Using SIESTA with LDA, we computed work function, density of states near the Fermi level and mean nearest-neighbour distance for 17 films that contain silicon. The values follow.

```
crystal,crystal structure,film,work function (eV),DOS within 0.2 eV of the Fermi level (states/eV per atom),mean nearest-neighbour distance (Å)
Cu3Au3Si2(100),–,"7 Å, Au at the surface",5.22,0.38,2.472
Zr9Si4As2(100),–,"11 Å, As at the surface",3.46,1.06,2.653
NiSi(001),–,"11 Å, Ni at the surface",4.44,0.38,2.249
ZrNiSi2(010),Pmn2_1,11.4 Å,3.21,0.48,2.409
TiNbNi2Si4(100),–,"8 Å, Nb at the surface",4.47,0.52,2.370
NiPdSi2(100),Pmn2_1,11.9 Å,4.78,0.37,2.288
NiIrSi2(100),Pmn2_1,5.2 Å,4.89,0.42,2.280
FeSi2(110),fluorite,9.4 Å,4.86,0.74,2.285
HfTiNi2Si4(100),–,"8 Å, Hf at the surface",4.15,0.38,2.376
Hf3TaPd3Si2(001),–,"11 Å, Ta at the surface",3.49,0.93,2.546
CaSiGe(11-20),R3m,7.8 Å,3.14,0.40,2.573
NiPtSi2(100),Pmn2_1,5.2 Å,4.78,0.45,2.279
Hf3NiPd3Si2(001),–,"11 Å, Ni at the surface",3.48,0.72,2.472
Zn2GaNi4Si(110),–,"8 Å, Si at the surface",4.75,0.58,2.380
TiNiSi2(100),–,"8 Å, Ti at the surface",4.38,0.46,2.365
ZrTiSi2(110),Pmn2_1,9.7 Å,4.14,0.56,2.492
Zn3Cu3Si2(100),–,"7 Å, Zn at the surface",4.38,0.24,2.473
```

The work function spans from 3.14 eV for CaSiGe(11-20) to 5.22 eV for Cu3Au3Si2(100). A larger work function mostly goes with a smaller mean nearest-neighbour distance. Compared with NiSi(001), Cu3Au3Si2(100) has a larger work function (5.22 eV, 4.44 eV) and still a larger mean nearest-neighbour distance (2.472 Å, 2.249 Å). For the 3 entries that contain zirconium, the mean work function comes to 3.60 eV, compared with 4.37 eV for the rest.